### Calculated band gap, mean nearest-neighbour distance and ionisation energy of films with (001) faces that contain oxygen

Calculations with r2SCAN in VASP 6.6.1 give the band gap, mean nearest-neighbour distance and ionisation energy of the 11 films with (001) faces that contain oxygen listed here.

\begin{tabular}{lrrrrr}
\hline
crystal & crystal structure & film & band gap (eV) & mean nearest-neighbour distance (Å) & ionisation energy (eV) \\
\hline
CdO(001) & rock salt & 14.1 Å & 0.184 & 2.3582 & 5.005 \\
Ba2PdO3(001) & Immm & 6.6 Å & 0.355 & 2.2831 & 2.398 \\
Sr2PdO3(001) & Immm & 6.4 Å & 0.632 & 2.2139 & 3.016 \\
Ag4WO4(001) & I4/mmm & 9.7 Å & 1.687 & 2.1108 & 5.416 \\
TaNO(001) & C2/m & 12.8 Å & 2.060 & 1.9356 & 6.284 \\
BaO(001) & rock salt & 5.5 Å & 2.240 & 2.4800 & 3.040 \\
TiO2(001) & Pbcn & 4.9 Å & 2.827 & 1.8089 & 7.262 \\
ScNbO4(001) & P2/c & 7.6 Å & 3.186 & 1.9185 & 6.771 \\
SiGeO4(001) & P2\_1 & 7.0 Å & 3.511 & 1.6215 & 8.364 \\
MgSiO3(001) & C2/c & 4.9 Å & 4.073 & 1.6896 & 6.010 \\
HfO2(001) & Pnma & 9.8 Å & 4.343 & 2.0415 & 7.892 \\
\hline
\end{tabular}

Of the crystals in the table, HfO2(001) has the largest band gap at 4.343 eV, and CdO(001) has the smallest, at 0.184 eV. There is a tendency for a larger band gap to go with a higher ionisation energy. The trend does not hold everywhere. Compared with TiO2(001), MgSiO3(001) has a larger band gap (4.073 eV against 2.827 eV), but its ionisation energy is lower (6.010 eV against 7.262 eV). The same holds for Sr2PdO3(001) and CdO(001): although Sr2PdO3(001) has a larger band gap, 0.632 eV compared with 0.184 eV, its ionisation energy (3.016 eV) is lower than that of CdO(001) (5.005 eV).